This table collects calculated values of shear modulus, mean nearest-neighbour distance and elastic constant C11 for 7 crystals of three elements. The calculations used RPBE as implemented in the unnamed plane-wave code.

| crystal | structure | shear modulus (GPa) | mean nearest-neighbour distance (Å) | C11 (GPa) |
|---|---|---|---|---|
| Al2NiRu | P4/mmm | 97.09 | 2.58 | 268.9 |
| Mg3GaP | Pm-3m | 18.31 | 2.67 | 80.3 |
| Mg3GaC | Pm-3m | 38.72 | 2.41 | 114.0 |
| Mg3GaN | Pm-3m | 48.67 | 2.35 | 116.4 |
| CdHg2Se3 | P3m1 | 13.82 | 2.74 | 60.1 |
| CdHg2Te3 | P3m1 | 12.29 | 2.92 | 49.0 |
| CdHg2S3 | P3m1 | 16.08 | 2.62 | 71.5 |

The elastic constant C11 ranges from 49.0 GPa for CdHg2Te3 to 268.9 GPa for Al2NiRu. The order by shear modulus and the order by elastic constant C11 coincide without exception. The series CdHg2S3 71.5 GPa, CdHg2Se3 60.1 GPa, CdHg2Te3 49.0 GPa replaces one element by its heavier homologues. Each replacement lowers the elastic constant C11.